## Overview of minimum direct gap and lattice parameter a in crystals of space group Imm2 that contain tellurium

For 9 crystals of space group Imm2 that contain tellurium, the minimum direct gap and lattice parameter a were calculated with PBEsol using Quantum ESPRESSO, and the results are given below.

```
crystal      minimum direct gap (eV)  a (Å)
Sc2GeTe2Se2                    0.204   5.60
Cd4HgTe5                       0.289   4.61
Mg2Hg3Te5                      0.315   4.62
Cd3Te2Se                       0.441   4.51
ZnCd2Te2Se                     0.514   4.38
Zn5TeSe3S                      1.013   4.01
MgZn2Cd2Te5                    1.058   4.45
MgZn2Te2Se                     1.171   4.25
MgCd2Te3                       1.176   4.59
```

The largest lattice parameter a in the table belongs to Sc2GeTe2Se2 (5.60 Å), the smallest to Zn5TeSe3S (4.01 Å). In this table, the minimum direct gap tends to fall as the lattice parameter a rises. MgCd2Te3 has a larger lattice parameter a than ZnCd2Te2Se (4.59 Å against 4.38 Å), yet its minimum direct gap is larger: 1.176 eV against 0.514 eV. A mean lattice parameter a of 4.27 Å holds for the 4 crystals that contain zinc, and a mean of 4.79 Å for all others.